In this table you will find 14 crystals that contain sulfur. I computed their band gaps with G0W0@PBE, running VASP. The crystal structures had been relaxed beforehand with a different method, PBE+D3(BJ). I have included the mean atomic mass, but it was not calculated in the same sense as the other columns. It comes from the formula alone.

```
crystal	band gap (eV)	mean atomic mass (u)
Mo2SeS3 (Pmm2)	1.1	61
W2Mo2Se3S5 (Pm)	1.2	80
Sn3Se4S2 (C2/m)	1.1	82
GaInS2 (Pm)	1.9	62
Sb2S3 (C2/m)	1.2	68
ZrS2 (CdI2 type)	1.4	52
Sb2S3 (R-3m)	0.4	68
WMoTeS3 (P3m1)	0.7	84
CdSnS2 (R3m)	1.2	74
Li3Al2GaS6 (C2)	3.5	28
SiS2 (Ibam)	4.4	31
Al3GaTe2SeS (P3m1)	1.4	65
In2SeS (P2_1/m)	1.2	85
Al2SeS (P2_1/m)	2.5	41
```

I find the largest band gap for SiS2, at 4.4 eV, and the smallest for Sb2S3 (R-3m), at 0.4 eV. On the whole, crystals with a higher mean atomic mass have a smaller band gap, though the rule is not strict. I would point to In2SeS and Sb2S3 (R-3m) as a case that goes against this. Although In2SeS has the higher mean atomic mass (85 u, compared with 68 u), its band gap (1.2 eV) is larger than that of Sb2S3 (R-3m) (0.4 eV).